## Maximum atomic spin moments in crystals of space group P4mm

Calculations with PBEsol in VASP 6.6.1 gave the maximum atomic spin moments of 12 crystals of space group P4mm. The table shows the results. All structures were first relaxed with PBE. The calculations here used those structures. The formula alone gives the mean atomic mass. No calculation is needed for it.

\begin{tabular}{lrr}
\hline
crystal & mean atomic mass (u) & max. spin moment of an atom (μB) \\
\hline
Mn2Pt3Ir3B2 & 129 & 4.2 \\
ScTaMnCo & 85 & 0.0 \\
Fe5CoPd3Rh & 76 & 3.0 \\
Fe2Co2Ni3Pt & 75 & 2.9 \\
CeTi2Si2Sb & 69 & 0.6 \\
Fe6Co6NiPt & 67 & 2.8 \\
FeCo3Ni3Pd & 64 & 2.7 \\
MnFeCo3Ni3 & 58 & 3.1 \\
Ga2Fe3Co3C & 55 & 2.5 \\
MnAlCoCu & 51 & 3.3 \\
Sc2V2SiGe & 49 & 0.2 \\
BaYFeCuO5 & 47 & 3.6 \\
\hline
\end{tabular}

The mean atomic mass and the maximum atomic spin moment appear unrelated in this table. The mean maximum atomic spin moment is 2.9 μB for the 7 crystals that contain iron. It is 1.7 μB for the remaining ones.